The table lists net spin moment per atom and Fermi velocity for 6 crystals that contain palladium, calculated with WC in SIESTA. Structures were relaxed beforehand with PBE.

| crystal | structure | net moment per atom (μB) | mean Fermi velocity (×10⁵ m/s) |
|---|---|---|---|
| MnAlNiPd | P4mm | 1.072 | 5.07 |
| MnPd | R-3m | 2.127 | 4.94 |
| CoPd | R-3m | 1.101 | 3.36 |
| NiPd | R-3m | 0.510 | 2.76 |
| Ni3Pd | Cu3Au type | 0.621 | 2.56 |
| Ni2Pd | Immm | 0.595 | 2.32 |

A higher Fermi velocity tends to go with a larger net spin moment per atom. MnAlNiPd and MnPd break the pattern. The Fermi velocity of MnAlNiPd is higher (5.07 ×10⁵ m/s against 4.94 ×10⁵ m/s), but its net spin moment per atom is smaller (1.072 μB against 2.127 μB). The Fermi velocity is highest for MnAlNiPd, at 5.07 ×10⁵ m/s, and lowest for Ni2Pd, at 2.32 ×10⁵ m/s.